**Crystals of space group P-4m2: elastic constant C11, elastic constant C13, volume per atom and shear modulus**

Calculations with PBEsol in VASP 6.6.1 provided the elastic constant C11, elastic constant C13, volume per atom and shear modulus for the 8 crystals of space group P-4m2 in the following table.

| crystal | C11 (GPa) | C13 (GPa) | volume per atom (Å³) | shear modulus (GPa) |
|---|---|---|---|---|
| NaIn3Sb2Te2 | 55.8 | 23 | 36.381 | 8.6 |
| In2BiAs | 71.0 | 35 | 32.834 | 17.4 |
| ZnHgSe2 | 87.2 | 50 | 25.524 | 19.6 |
| Al4As3P | 138.7 | 57 | 22.279 | 40.9 |
| ScAlP2 | 113.8 | 64 | 22.906 | 10.2 |
| Co2NCl | 234.5 | 94 | 12.172 | 31.1 |
| MgCdO2 | 166.5 | 104 | 13.932 | 28.6 |
| YGaN2 | 224.8 | 119 | 14.436 | 32.6 |

Crystals with a higher elastic constant C11 mostly have a higher shear modulus as well. One case against the tendency: Co2NCl, with a higher elastic constant C11 than Al4As3P (234.5 GPa against 138.7 GPa), has a shear modulus of 31.1 GPa, which is lower than the 40.9 GPa of Al4As3P. Of all entries, Al4As3P has the highest shear modulus (40.9 GPa) and NaIn3Sb2Te2 the lowest (8.6 GPa).